# Band gaps for a set of crystals of space group C2/m that contain oxygen

We calculated the band gaps of 17 crystals of space group C2/m that contain oxygen with optB86b-vdW in VASP and give the results in the table. Before these calculations, the structures had been relaxed with PBEsol. Mean atomic masses are given for comparison. They follow from the formula and are not an output of the calculations.

\begin{tabular}{lrr}
\hline
crystal & mean atomic mass (u) & band gap (eV) \\
\hline
Ti3NbO8 & 30.4 & 0.00 \\
TaNbO5 & 50.6 & 1.85 \\
ScInO3 & 41.6 & 2.97 \\
ScInCu2O4 & 43.9 & 1.26 \\
Ga2O3 & 37.5 & 2.34 \\
HfCdO3 & 67.8 & 2.61 \\
Mg5Zn2O7 & 26.0 & 2.83 \\
Mg5Cd2O7 & 32.7 & 1.72 \\
CdSnO3 & 55.8 & 0.88 \\
CdSiO3 & 37.7 & 1.84 \\
Ca2Ti2MnO8 & 27.6 & 1.80 \\
InBiO3 & 74.4 & 1.69 \\
Ta2SO4 & 65.4 & 0.00 \\
Sr2ZrSnO6 & 48.1 & 4.02 \\
Mg5Cu2O7 & 25.8 & 0.00 \\
GaInO3 & 46.5 & 1.49 \\
Mg5Sn2O7 & 33.6 & 1.10 \\
\hline
\end{tabular}

The band gap is almost equal for Mg5Cd2O7 (1.72 eV) and InBiO3 (1.69 eV), but the mean atomic mass is 32.7 u for the first and 74.4 u for the second. Sorted by band gap, the crystals show no clear pattern in their mean atomic masses.